### Calculated mean nearest-neighbour distance, density of states near the Fermi level and Fermi velocity for crystals that contain lanthanum

Calculations with SCAN in VASP 6.6.1 give the mean nearest-neighbour distance, density of states near the Fermi level and Fermi velocity of the 7 crystals that contain lanthanum shown in the table. The mean atomic mass follows from the formula alone and is not computed.

| crystal | structure | mean atomic mass (u) | mean nearest-neighbour distance (Å) | DOS within 0.2 eV of the Fermi level (states/eV per atom) | mean Fermi velocity (×10⁵ m/s) |
|---|---|---|---|---|---|
| Li2LaIn | Heusler | 67 | 3.07 | 0.248 | 4.11 |
| La2MgTl | Heusler | 127 | 3.42 | 0.904 | 2.21 |
| LaC2 | I4/mmm | 54 | 1.74 | 0.324 | 7.63 |
| Li3La | P4/mmm | 40 | 3.21 | 1.432 | 1.81 |
| Li3La | Cu3Au type | 40 | 3.40 | 1.324 | 1.32 |
| LaInAg2 | Heusler | 117 | 3.11 | 0.352 | 6.98 |
| LaPd3 | Cu3Au type | 115 | 2.96 | 0.231 | 7.87 |

At one end of the Fermi velocity range stands LaPd3 with 7.87 ×10⁵ m/s. At the other end stands Li3La (Cu3Au type) with 1.32 ×10⁵ m/s. As a rule, though not without exception, a crystal with a higher Fermi velocity has a lower density of states near the Fermi level.

An exception: LaC2 has a higher Fermi velocity than Li2LaIn (7.63 ×10⁵ m/s and 4.11 ×10⁵ m/s), but the density of states near the Fermi level of LaC2, 0.324 states/eV per atom, is higher than that of Li2LaIn, 0.248 states/eV per atom. Averaged over the 3 crystals that contain lithium, the Fermi velocity is 2.41 ×10⁵ m/s, compared with 6.17 ×10⁵ m/s for the remaining crystals.